Densities of states near the Fermi level of crystals that contain molybdenum

The densities of states near the Fermi level of 13 crystals that contain molybdenum were computed with PBE in CP2K. The table collects the results. Structural relaxation had been done with PBEsol before these calculations. The mean atomic mass needs no calculation. It follows from the formula.

```
crystal      structure  DOS within 0.2 eV of the Fermi level (states/eV per atom)  mean atomic mass (u)
Ir3Mo       Cu3Au type                                                       0.78                 168.2
Nb2WMo2           C2/m                                                       0.53                 112.3
LaVMo2            P2/m                                                       1.06                  95.4
GaMo3            Pm-3n                                                       0.45                  89.4
Hf2MoN3          P-3m1                                                       0.43                  82.5
TaMoCN            Pmm2                                                       0.11                  75.7
HfMoC2            R-3m                                                       0.31                  74.6
Hf2TiMoC4         C2/m                                                       0.34                  68.6
WMoSi4          P4/mmm                                                       0.09                  65.4
NbAl4Ag2Mo        Pmm2                                                       0.60                  64.1
HfTiMoN3          Imm2                                                       0.39                  60.7
NbMo3N4           C2/m                                                       0.48                  54.6
TiMoSi4           Amm2                                                       0.61                  42.7
```

No clear relation between the density of states near the Fermi level and the mean atomic mass is apparent in these data. At 1.06 states/eV per atom, the density of states near the Fermi level of LaVMo2 is the highest in the set. The density of states near the Fermi level of WMoSi4 is the lowest, at 0.09 states/eV per atom. The mean density of states near the Fermi level is 0.25 states/eV per atom over the 3 crystals that contain carbon and 0.54 states/eV per atom over the remaining ones.